## Computed band gap, density and bulk modulus of crystals that contain caesium

This table holds calculated band gap, density and bulk modulus for 9 crystals that contain caesium. The calculations used PBEsol and were run in Quantum ESPRESSO. I did not calculate the mean atomic mass. It comes directly from the chemical formula.

| crystal | structure | mean atomic mass (u) | band gap (eV) | density (g/cm³) | bulk modulus (GPa) |
|---|---|---|---|---|---|
| CsSb2 | cubic Laves | 125.5 | 0.0 | 6.237 | 34.5 |
| Cs2PdPt2S4 | C2/m | 99.0 | 1.2 | 6.302 | 24.6 |
| Cs2ClF | R-3m | 80.1 | 5.1 | 4.071 | 18.9 |
| Cs4I3Cl | Im-3m | 118.5 | 4.0 | 4.549 | 13.5 |
| CsRbI2 | P4/mmm | 118.0 | 3.8 | 3.742 | 10.5 |
| Cs4ICl3 | Im-3m | 95.6 | 4.5 | 4.260 | 16.1 |
| Cs2RbCl3 | P-3m1 | 76.3 | 5.1 | 3.923 | 18.9 |
| CsInS2 | R-3m | 78.0 | 1.9 | 4.953 | 46.9 |
| CsRbTeSe4 | Cm | 94.6 | 0.8 | 4.792 | 16.6 |

Crystals with a higher density mostly have a higher bulk modulus as well. Cs4I3Cl does not follow this: its density is higher than that of Cs2RbCl3 (4.549 g/cm³ against 3.923 g/cm³), yet its bulk modulus is lower (13.5 GPa against 18.9 GPa). I found a further exception in Cs2PdPt2S4 and CsInS2. The density of Cs2PdPt2S4 is higher (6.302 g/cm³ versus 4.953 g/cm³ for CsInS2), but its bulk modulus is lower than that of CsInS2 (24.6 GPa versus 46.9 GPa). The bulk modulus is highest for CsInS2 (46.9 GPa) and lowest for CsRbI2 (10.5 GPa). The mean bulk modulus is 13.4 GPa for the 3 crystals that contain iodine and 26.7 GPa for all other crystals in the table.